### Calculated minimum optical phonon frequency, band gap and volume per atom of crystals that contain tellurium

For 10 crystals that contain tellurium, the minimum optical phonon frequency, band gap and volume per atom were calculated with PBEsol using VASP, and the results are collected below. The listed mean atomic mass derives from composition alone, not from the calculations.

```
crystal            min. optical phonon at Γ (cm⁻¹)  band gap (eV)  volume per atom (Å³)  mean atomic mass (u)
RuTe2 (Pnnm)                                101.60           0.30                 22.50                 118.8
MnPdTe2 (P-3m1)                              77.48           0.00                 20.99                 104.1
CdSiTeC (R3m)                                65.93           0.00                 21.75                  70.0
PdPtTe2 (P-3m1)                              56.86           0.00                 21.22                 139.2
YAgTe2 (P-42_1m)                             45.62           0.84                 28.17                 113.0
Mn2TeS (P3m1)                                40.69           0.00                 25.05                  67.4
Cd5Te4Se (I-4m2)                             32.25           0.53                 32.96                 115.1
Cd4TeSeS2 (Cm)                               29.05           0.38                 27.83                  90.0
ZnCd3TeSe3 (P3m1)                            25.26           0.48                 28.17                  95.9
Cd3Te2Se (I4/mmm)                            23.31           0.00                 25.65                 111.9
```

In most cases, the larger the band gap, the larger the volume per atom. The trend does not hold for RuTe2 and Cd3Te2Se, among others: RuTe2 has the larger band gap of the two (0.30 eV against 0.00 eV) but a smaller volume per atom (22.50 Å³ against 25.65 Å³).